Results for point defects in crystals that contain antimony: substitution energy, change in volume per atom and distance to the site's neighbours

So far I have finished 9 point defects in crystals that contain antimony. The table shows their substitution energy, change in volume per atom and distance to the site's neighbours, all calculated with r2SCAN in VASP.

| crystal | crystal structure | defect | substitution energy (eV) | change in volume (%) | mean distance to neighbours (Å) |
|---|---|---|---|---|---|
| Mg2InSbN4 | Pmn2_1 | Bi-doped, cell of 32 atoms | 2.06 | 1.2 | 2.12 |
| Al2In4SbAs5 | Cm | Ge-doped, cell of 24 atoms | 1.67 | 1.2 | 2.60 |
| InAlSb2 | P-4m2 | Sn-doped, cell of 32 atoms | 1.05 | 0.0 | 2.72 |
| AlGa2In2Sb5 | Imm2 | Pb-doped, cell of 30 atoms | 1.03 | 2.7 | 2.96 |
| AlGa2Sb2As | P3m1 | Cd-doped, cell of 24 atoms | 0.99 | 1.0 | 2.71 |
| AlSb | Pa-3 | Hg-doped, cell of 32 atoms | 0.75 | 0.4 | 2.83 |
| AlGaSbAs | R3m | Te-doped, cell of 28 atoms | 0.55 | 0.6 | 2.71 |
| AlGa2In3Sb6 | P3m1 | Mg-doped, cell of 36 atoms | 0.05 | −0.6 | 2.76 |
| AlGa4Sb5 | Cm | P-doped, cell of 30 atoms | −0.32 | −2.4 | 2.43 |

Of the crystals in the table, Bi-doped Mg2InSbN4 has the highest substitution energy (2.06 eV) and P-doped AlGa4Sb5 the lowest substitution energy (−0.32 eV). Broadly, a crystal with a higher substitution energy also has a larger change in volume per atom in these results. The trend does not hold for Sn-doped InAlSb2 and Cd-doped AlGa2Sb2As. Although the substitution energy of Sn-doped InAlSb2 is higher (1.05 eV compared with 0.99 eV), its change in volume per atom of 0.0 % is smaller than the 1.0 % of Cd-doped AlGa2Sb2As.